Table of outward shift of the neighbours, maximum shift of a host atom and defect formation energy for point defects in crystals that contain lanthanum

Here we look at 10 point defects in crystals that contain lanthanum. The table shows their outward shift of the neighbours, maximum shift of a host atom and defect formation energy. We calculated these values with SevenNet-l3i5+D3(BJ), using SevenNet 0.13.0.

| crystal | crystal structure | defect | mean outward shift of neighbours (Å) | max. shift of a host atom (Å) | defect formation energy (eV) |
|---|---|---|---|---|---|
| LaSc2GaO6 | R3 | Sc vacancy (site 1 of 2), cell of 39 atoms | 0.091 | 0.5 | 11.5 |
| La2Ti2SiO9 | C2/m | O vacancy (site 7 of 7), cell of 27 atoms | 0.152 | 0.2 | 5.8 |
| La2LuYO6 | P3m1 | Lu-on-La antisite (site 1 of 2), cell of 30 atoms | -0.178 | 0.3 | -0.6 |
| LaYO3 | P3m1 | O vacancy (3-fold site), cell of 29 atoms | 0.047 | 0.4 | 6.7 |
| LaYAl2O6 | R32 | Y-on-La antisite, cell of 40 atoms | -0.095 | 0.1 | 0.2 |
| LaSc2BiO6 | R3 | O vacancy (3-fold site), cell of 29 atoms | 0.142 | 0.7 | 5.5 |
| La2LuY3O9 | P3m1 | O vacancy (site 6 of 9), cell of 44 atoms | 0.008 | 0.2 | 6.7 |
| LaAs3O9 | C222_1 | O vacancy (site 1 of 5), cell of 25 atoms | -0.290 | 0.7 | 2.7 |
| LaHf2AgO6 | Pmn2_1 | Hf vacancy, cell of 39 atoms | 0.144 | 0.9 | 13.2 |
| LaTaSi2O8 | I-4m2 | O vacancy (site 1 of 2), cell of 35 atoms | -0.155 | 0.3 | 5.3 |

The outward shift of the neighbours and the defect formation energy tend to move together. Where the outward shift of the neighbours is larger, the defect formation energy is usually higher too. A few crystals may not follow this. Here is one exception. The outward shift of the neighbours of the O vacancy in La2Ti2SiO9 is 0.152 Å, and that of the Sc vacancy in LaSc2GaO6 is 0.091 Å. So the O vacancy in La2Ti2SiO9 has the larger outward shift of the neighbours. But the defect formation energy of the O vacancy in La2Ti2SiO9 is lower: 5.8 eV, compared with 11.5 eV for the Sc vacancy in LaSc2GaO6. Take the 4 crystals that contain yttrium. Their defect formation energy averages 3.2 eV. The other crystals average 7.3 eV. Compare the O vacancy in LaSc2BiO6 and the Hf vacancy in LaHf2AgO6. Their outward shift of the neighbours is almost the same, 0.142 Å and 0.144 Å. Their defect formation energy is clearly different, 5.5 eV and 13.2 eV. Which crystal has the highest defect formation energy? The answer is the Hf vacancy in LaHf2AgO6, with 13.2 eV. The lowest defect formation energy is found for the Lu-on-La antisite in La2LuYO6, with -0.6 eV.